We calculated the densities of states near the Fermi level of 9 crystals that contain indium with PBEsol+SOC in GPAW. The table collects the results. Prior to these calculations, the structures were relaxed with PBE. Mean atomic masses are taken from the formulas, not from the calculations.

```json
[
  {"crystal": "InRh", "structure": "CsCl type", "DOS within 0.2 eV of the Fermi level (states/eV per atom)": 0.58, "mean atomic mass (u)": 108.86},
  {"crystal": "InP", "structure": "rock salt", "DOS within 0.2 eV of the Fermi level (states/eV per atom)": 0.56, "mean atomic mass (u)": 72.90},
  {"crystal": "In2SbAs", "structure": "R-3m", "DOS within 0.2 eV of the Fermi level (states/eV per atom)": 0.53, "mean atomic mass (u)": 106.58},
  {"crystal": "InSe", "structure": "rock salt", "DOS within 0.2 eV of the Fermi level (states/eV per atom)": 0.52, "mean atomic mass (u)": 96.90},
  {"crystal": "InS", "structure": "rock salt", "DOS within 0.2 eV of the Fermi level (states/eV per atom)": 0.51, "mean atomic mass (u)": 73.44},
  {"crystal": "InTe", "structure": "rock salt", "DOS within 0.2 eV of the Fermi level (states/eV per atom)": 0.50, "mean atomic mass (u)": 121.21},
  {"crystal": "In2SbP", "structure": "R-3m", "DOS within 0.2 eV of the Fermi level (states/eV per atom)": 0.49, "mean atomic mass (u)": 95.59},
  {"crystal": "InGeB4", "structure": "Pmmm", "DOS within 0.2 eV of the Fermi level (states/eV per atom)": 0.30, "mean atomic mass (u)": 38.45},
  {"crystal": "In3Pt2", "structure": "P-3m1", "DOS within 0.2 eV of the Fermi level (states/eV per atom)": 0.26, "mean atomic mass (u)": 146.92}
]
```

InRh has the highest density of states near the Fermi level in the table (0.58 states/eV per atom), and In3Pt2 has the lowest density of states near the Fermi level (0.26 states/eV per atom). For these crystals, mean atomic mass and density of states near the Fermi level are not clearly related.